Results for single layers: electron affinity and band gap

The table below lists the electron affinity and band gap of 7 single layers. All values were calculated with PBE+SOC in VASP 6.6.1. Structural relaxation was not part of these runs. It had been done before, with PBEsol.

| crystal | electron affinity (eV) | band gap (eV) |
|---|---|---|
| GeC | 2.68 | 2.1 |
| GeS | 3.19 | 1.3 |
| GeSe | 3.33 | 0.8 |
| SnC | 3.36 | 1.1 |
| InSe | 4.23 | 1.7 |
| SrBi2Se4 | 5.21 | 0.8 |
| PbBi2Se4 | 5.30 | 0.5 |

- In the band gap column, the top value is found for GeC and the bottom value for PbBi2Se4, 2.1 eV and 0.5 eV respectively.
- The electron affinity and the band gap move mostly in opposite directions: a larger electron affinity usually goes with a smaller band gap.
- The electron affinity of InSe is larger than that of GeSe, 4.23 eV compared with 3.33 eV, and still its band gap is larger: 1.7 eV for InSe, 0.8 eV for GeSe.
- If only the 4 crystals that contain selenium are taken, the mean band gap is 0.9 eV. For the crystals that remain it is 1.5 eV.